Transverse speed of sound and volume per atom of crystals of space group Pm-3m

All values in the table are calculated results: the transverse speed of sound and volume per atom of 11 crystals of space group Pm-3m, obtained with PBEsol in VASP 6.6.1.

| crystal | transverse speed of sound (km/s) | volume per atom (Å³) |
|---|---|---|
| Ti3GaN4 | 4.85 | 9.5 |
| Mn3InC | 3.78 | 11.5 |
| LiNi3H4 | 3.51 | 6.1 |
| Mg4Se3S | 3.46 | 19.5 |
| Ca3PbO | 3.03 | 22.2 |
| Ba3MgO4 | 2.76 | 18.7 |
| La3PbS4 | 2.41 | 24.8 |
| CaPb3Se4 | 2.01 | 27.8 |
| Sr3SnTe4 | 1.99 | 35.1 |
| SrSn3Te4 | 1.97 | 32.5 |
| K8Te3Se | 1.71 | 42.3 |

The volume per atom ranges from 6.1 Å³ for LiNi3H4 up to 42.3 Å³ for K8Te3Se. Most of the time, the crystals whose volume per atom is larger are the ones whose transverse speed of sound is lower. Ti3GaN4 and LiNi3H4 depart from this pattern. The volume per atom is larger for Ti3GaN4 (9.5 Å³) than for LiNi3H4 (6.1 Å³), yet the transverse speed of sound of Ti3GaN4, at 4.85 km/s, is higher than the 3.51 km/s found for LiNi3H4. For the 3 crystals in the table that contain tellurium, the mean volume per atom comes to 36.6 Å³. For all the others it is 17.5 Å³.